In the table, 6 point defects in crystals that contain iron are listed together with their maximum atomic spin moment and density of states near the Fermi level, obtained from PW91 calculations performed in FLEUR MaX-R8.1. The geometries were taken from an earlier relaxation with PBE.

| crystal | crystal structure | defect | max. spin moment of an atom (μB) | DOS within 0.4 eV of the Fermi level (states/eV per atom) |
|---|---|---|---|---|
| FeNiPt2 | P4/mmm | 25% Cu | 3.177 | 0.858 |
| Fe4PdPt3 | Cmmm | 16.7% Ni | 2.936 | 0.760 |
| CdFeO2 | R-3m | 25% N | 3.647 | 0.716 |
| FeCo2Ni | P4/mmm | 12.5% Zn | 2.693 | 0.942 |
| Fe3CoNi8 | Pmmm | 12.5% Au | 2.932 | 0.913 |
| FeCo3Ni3Pt | P4mm | 16.7% Cu, −1.5% biaxial strain in the (001) plane | 2.764 | 1.084 |

Of the crystals listed, FeCo3Ni3Pt with 16.7% Cu has the highest density of states near the Fermi level, 1.084 states/eV per atom, and CdFeO2 with 25% N has the lowest density of states near the Fermi level, 0.716 states/eV per atom. An inverse relation between maximum atomic spin moment and density of states near the Fermi level is observed: a larger maximum atomic spin moment mostly goes with a lower density of states near the Fermi level. This does not hold for FeNiPt2 with 25% Cu compared with Fe4PdPt3 with 16.7% Ni. With a larger maximum atomic spin moment, 3.177 μB versus 2.936 μB, FeNiPt2 with 25% Cu nonetheless has a higher density of states near the Fermi level, 0.858 states/eV per atom versus 0.760 states/eV per atom. Separating the 3 crystals that contain cobalt from the others gives mean densities of states near the Fermi level of 0.980 states/eV per atom and 0.778 states/eV per atom, respectively.